## Mean nearest-neighbour distance, effective hole mass and effective electron mass for a set of crystals that contain titanium

Below are calculated values of mean nearest-neighbour distance, effective hole mass and effective electron mass for 10 crystals that contain titanium. The calculations used PBE in Quantum ESPRESSO.

| crystal | structure | mean nearest-neighbour distance (Å) | hole mass (mₑ) | electron mass (mₑ) |
|---|---|---|---|---|
| TiC2O6 | C222 | 1.43 | 2.2 | 2.0 |
| HfTi2SnO8 | Imm2 | 1.98 | 2.1 | 0.8 |
| TiSn3O8 | Immm | 2.02 | 1.6 | 0.3 |
| KTiCuN2 | P-4m2 | 2.19 | 1.6 | 0.4 |
| Ca2ZrTiO6 | P4/mmm | 2.14 | 1.5 | 0.6 |
| Sr2TiPbO6 | Fm-3m | 2.17 | 1.2 | 0.4 |
| Ti2NiPtSn2 | R3m | 2.59 | 0.9 | 1.4 |
| TiSi5C6 | P3m1 | 1.91 | 0.9 | 0.5 |
| Ti3Si3N8 | R-3m | 1.92 | 0.7 | 0.6 |
| TiO2 | fluorite | 2.09 | 0.6 | 0.7 |

The mean nearest-neighbour distance is largest for Ti2NiPtSn2, with 2.59 Å. It is smallest for TiC2O6, with 1.43 Å. These data show no clear trend of mean nearest-neighbour distance with effective electron mass.